For this report, the work function and density of states near the Fermi level of 9 films with (010) faces were calculated with vdW-DF2 using SIESTA, and the results are collected in the following table. Before these calculations, the structures of the crystals had been relaxed with a different method, PBEsol.

```
crystal        crystal structure    film  work function (eV)  DOS within 0.2 eV of the Fermi level (states/eV per atom)
NiPdSi2(010)              Pmn2_1  10.7 Å                 4.8                                                      0.340
NiSi(010)                   Pmmn  11.4 Å                 4.9                                                      0.343
WMoO5(010)                  Amm2   3.7 Å                 5.0                                                      0.351
CoNiSiGe(010)             Pmc2_1   5.8 Å                 4.2                                                      0.512
TiGe2(010)                  Fddd   4.3 Å                 4.6                                                      0.711
TiNbSi2(010)                Immm   6.7 Å                 3.7                                                      0.756
W3Mo2(010)                  Fmmm   8.9 Å                 4.5                                                      0.867
WMo2(010)                   C2/m   4.4 Å                 4.2                                                      1.024
HfTiGe2(010)                Amm2   3.8 Å                 4.0                                                      1.267
```

There is a tendency in the table for a larger work function to go together with a lower density of states near the Fermi level, even if not every crystal fits it. Not all crystals fit this pattern, as the case of WMoO5(010) and NiPdSi2(010) shows: the work function of WMoO5(010) is larger (5.0 eV against 4.8 eV), while its density of states near the Fermi level is higher (0.351 states/eV per atom against 0.340 states/eV per atom).

Of all the crystals in the table, WMoO5(010) has the largest work function at 5.0 eV, while TiNbSi2(010) has the smallest work function at 3.7 eV. Among the 3 crystals that contain titanium, the work function averages 4.1 eV, whereas the other crystals average 4.6 eV.